Survey of volume per atom and density across crystals of space group Pmm2

Calculations with PBE in GPAW give the volume per atom and density of 15 crystals of space group Pmm2. The table collects the results. The mean atomic mass in the table was not computed. It is fixed by the chemical formula.

| crystal | mean atomic mass (u) | volume per atom (Å³) | density (g/cm³) |
|---|---|---|---|
| Pt4PbBi2Sb | 191 | 22.90 | 13.844 |
| BaPbAsI | 137 | 51.34 | 4.418 |
| Ga3Au3Sn2 | 130 | 23.50 | 9.165 |
| In5PdSn2 | 115 | 25.06 | 7.603 |
| CsInTeSe | 114 | 44.51 | 4.237 |
| CsGaTeSe | 102 | 39.65 | 4.284 |
| GeSn | 96 | 29.94 | 5.307 |
| NiCu2Ir | 95 | 12.50 | 12.550 |
| Si5Ge8Pb3 | 84 | 25.77 | 5.408 |
| Ge2SeS | 64 | 22.18 | 4.797 |
| FeCoNi2 | 58 | 11.13 | 8.657 |
| TiVSiGe | 50 | 14.84 | 5.583 |
| MgCuPCl | 39 | 22.85 | 2.802 |
| Si11C | 27 | 18.55 | 2.394 |
| BP2N | 22 | 10.73 | 3.357 |

At the top of the range lies BaPbAsI, with a volume per atom of 51.34 Å³. At the bottom lies BP2N, with 10.73 Å³. On the whole, the volume per atom is larger where the mean atomic mass is higher. This is a tendency, not a law. Pt4PbBi2Sb is an exception. Its mean atomic mass is higher than that of CsGaTeSe (191 u against 102 u). Yet its volume per atom, 22.90 Å³, is smaller than that of CsGaTeSe, 39.65 Å³. Of the crystals listed, 3 contain selenium. Their mean volume per atom is 35.45 Å³. The mean for the remainder is 22.43 Å³. In mean atomic mass, In5PdSn2 and CsInTeSe are nearly alike, at 115 u and 114 u. In volume per atom they differ clearly, at 25.06 Å³ and 44.51 Å³.